# Table of volume per atom, density and effective electron mass for crystals of space group Cm

The data cover 9 crystals of space group Cm. Their volume per atom, density and effective electron mass were computed in SIESTA at the vdW-DF-cx level. The mean atomic mass is not a result of the calculations. It follows from the formula.

```json
[
  {"crystal": "Mg2ZnCdS4", "volume per atom (Å³)": 23.00, "density (g/cm³)": 3.20, "mean atomic mass (u)": 44.3, "electron mass (mₑ)": 0.19},
  {"crystal": "Mg2ZnCdSe4", "volume per atom (Å³)": 26.66, "density (g/cm³)": 4.22, "mean atomic mass (u)": 67.8, "electron mass (mₑ)": 0.13},
  {"crystal": "AlGa2As2P", "volume per atom (Å³)": 22.63, "density (g/cm³)": 4.25, "mean atomic mass (u)": 57.9, "electron mass (mₑ)": 0.08},
  {"crystal": "Mg2ZnCdTe4", "volume per atom (Å³)": 33.35, "density (g/cm³)": 4.59, "mean atomic mass (u)": 92.1, "electron mass (mₑ)": 0.11},
  {"crystal": "AlGa2SbAs2", "volume per atom (Å³)": 25.48, "density (g/cm³)": 4.76, "mean atomic mass (u)": 73.0, "electron mass (mₑ)": 0.04},
  {"crystal": "Mg2ZnHgTe4", "volume per atom (Å³)": 33.24, "density (g/cm³)": 5.15, "mean atomic mass (u)": 103.1, "electron mass (mₑ)": 0.10},
  {"crystal": "CaSn3O4", "volume per atom (Å³)": 16.78, "density (g/cm³)": 5.69, "mean atomic mass (u)": 57.5, "electron mass (mₑ)": 0.69},
  {"crystal": "GePbO2", "volume per atom (Å³)": 16.95, "density (g/cm³)": 7.64, "mean atomic mass (u)": 78.0, "electron mass (mₑ)": 0.49},
  {"crystal": "WSeS", "volume per atom (Å³)": 19.15, "density (g/cm³)": 8.52, "mean atomic mass (u)": 98.3, "electron mass (mₑ)": 0.50}
]
```

Crystals with a larger effective electron mass mostly have a smaller volume per atom. This is a tendency, and exceptions occur. Mg2ZnCdSe4 and AlGa2As2P form an exception. The effective electron mass of Mg2ZnCdSe4 is 0.13 mₑ, against 0.08 mₑ for AlGa2As2P. The volume per atom of Mg2ZnCdSe4 is 26.66 Å³, which is larger than the 22.63 Å³ of AlGa2As2P. In the series Mg2ZnCdS4 0.19 mₑ, Mg2ZnCdSe4 0.13 mₑ, Mg2ZnCdTe4 0.11 mₑ, only one element changes, moving down its group. The effective electron mass decreases every time. The effective electron mass ranges from 0.04 mₑ for AlGa2SbAs2 to 0.69 mₑ for CaSn3O4. For the 4 crystals that contain zinc, the effective electron mass averages 0.13 mₑ. For all others it averages 0.36 mₑ.